For this exercise I calculated the basal-plane phonon-limited electron mobility at 300 K, c-axis phonon-limited hole mobility at 300 K and formation energy of 6 crystals of space group R3m with r2SCAN, running VASP, and collected the results in the table below. For the mobility, the bands were fitted to HSE06 in VASP, and the electron–phonon couplings come from a GGA in Quantum ESPRESSO.

```
crystal,basal-plane phonon-limited electron mobility at 300 K (cm²/(V s)),c-axis phonon-limited hole mobility at 300 K (cm²/(V s)),formation energy (eV/atom)
Ga2AsP,1802.67,171,-0.48
AlInAsP,1100.67,95,-0.50
ZnAlAsS,528.55,33,-0.81
MgZnS2,325.90,9,-1.30
BaSbH,52.46,143,-0.75
BaAsH,41.61,70,-0.91
```

Crystals with a higher c-axis phonon-limited hole mobility at 300 K mostly have a higher formation energy as well. There are exceptions, such as BaSbH and AlInAsP: BaSbH has the higher c-axis phonon-limited hole mobility at 300 K (143 cm²/(V s) against 95 cm²/(V s)), yet its formation energy is lower (-0.75 eV/atom against -0.50 eV/atom).